Overview of density of states at the Fermi level, elastic constant C33 and Poisson's ratio in crystals that contain sulfur

For 6 crystals that contain sulfur, we calculated the density of states at the Fermi level, elastic constant C33 and Poisson's ratio with PBE+D3(BJ) in VASP 6.6.1, and the results are collected below. The mean atomic mass is not a calculated result. It follows directly from the chemical formula.

```
crystal  structure  mean atomic mass (u)  DOS at the Fermi level (states/eV per atom)  C33 (GPa)  Poisson's ratio
NbS2      P6_3/mmc                  52.3                                        0.956       61.8             0.32
NbSeS       P6_3mc                  68.0                                        0.991       65.6             0.31
TiMoS4       P-6m2                  45.3                                        0.229       61.1             0.26
ReSeS       P6_3mc                  99.1                                        0.767       65.8             0.25
SnSeS        P-3m1                  76.6                                        0.429       30.4             0.25
VS2      CdI2 type                  38.4                                        0.689       57.6             0.18
```

The elastic constant C33 is highest for ReSeS and lowest for SnSeS, at 65.8 GPa and 30.4 GPa respectively. Broadly speaking, crystals whose elastic constant C33 is higher mostly have a higher density of states at the Fermi level too. Comparing TiMoS4 and SnSeS shows an exception. The elastic constant C33 is higher for TiMoS4 (61.1 GPa) than for SnSeS (30.4 GPa). The density of states at the Fermi level, however, is lower for TiMoS4 (0.229 states/eV per atom) than for SnSeS (0.429 states/eV per atom).